We calculate the outward shift of the neighbours and maximum shift of a host atom of 10 point defects in crystals that contain indium with PET-OMat-S in UPET 0.3.1, and the following table reports the results.

```
crystal      crystal structure                                                                                         defect  mean outward shift of neighbours (Å)  max. shift of a host atom (Å)
GaIn4Sb5                   I-4                                                                   In vacancy, cell of 29 atoms                                 -0.42                          0.505
Ga3InSb2As2               Pmm2                                                     Ga vacancy (site 1 of 2), cell of 31 atoms                                 -0.29                          0.509
AlInSbP                   Pmm2                                                                   Al vacancy, cell of 31 atoms                                 -0.25                          0.512
In3SbAsP                  P3m1                                                             P-on-As antisite, cell of 24 atoms                                 -0.06                          0.103
InAlN2                    P3m1  N vacancy (next to 1 Al and 3 In), +1.6% biaxial strain in the (0001) plane, cell of 35 atoms                                 -0.06                          0.240
Sc3In               Cu3Au type                                                                   Sc vacancy, cell of 31 atoms                                 -0.04                          0.081
AlGaIn2As4                 R3m                                              As-on-In antisite (site 1 of 2), cell of 32 atoms                                 -0.03                          0.051
AlGa3In2N6                P3m1                                                      N vacancy (site 1 of 6), cell of 47 atoms                                 -0.01                          0.207
AlGa6InN8                P-42m                                            N vacancy (next to 1 Al and 3 Ga), cell of 31 atoms                                 -0.01                          0.040
Sc3In2N5                  R-3m                                                     N vacancy (next to 6 In), cell of 29 atoms                                  0.00                          0.023
```

As a rule, though not without exception, the crystals with the larger outward shift of the neighbours show the smaller maximum shift of a host atom. One exception concerns the Al vacancy in AlInSbP and the In vacancy in GaIn4Sb5: the Al vacancy in AlInSbP has the larger outward shift of the neighbours, -0.25 Å compared with -0.42 Å, but its maximum shift of a host atom, 0.512 Å, is larger than the 0.505 Å of the In vacancy in GaIn4Sb5.